### Crystals that contain silver: band gaps

The values in this table are band gaps for 10 crystals that contain silver, calculated in VASP 6.6.1 at the HSE06 level. The atomic positions and cell shapes were taken from a prior r2SCAN relaxation. The mean atomic mass in the table is not a calculated result. It follows directly from the formula.

| crystal | mean atomic mass (u) | band gap (eV) |
|---|---|---|
| CuAg (P4/mmm) | 85.71 | 0.00 |
| Ca3Ag8 (Im-3m) | 89.38 | 0.00 |
| BaAgAs (P6_3/mmc) | 106.71 | 0.65 |
| AlAgSe2 (I-42d) | 73.20 | 2.32 |
| AlAgSe2 (Pmn2_1) | 73.20 | 0.77 |
| CuAg2AsS4 (Aem2) | 60.31 | 0.00 |
| CaAgP (P-62m) | 59.64 | 0.24 |
| CdAg2GeTe4 (I-42m) | 113.90 | 0.53 |
| AgGaS2 (I-42d) | 60.43 | 2.28 |
| AlNi2AgTe4 (I-42m) | 95.33 | 0.00 |

Comparing the mean atomic mass with the band gap across the table, no obvious trend shows up. A similar mean atomic mass does not mean a similar band gap. CaAgP has 59.64 u and AgGaS2 has 60.43 u, yet the band gaps are 0.24 eV and 2.28 eV.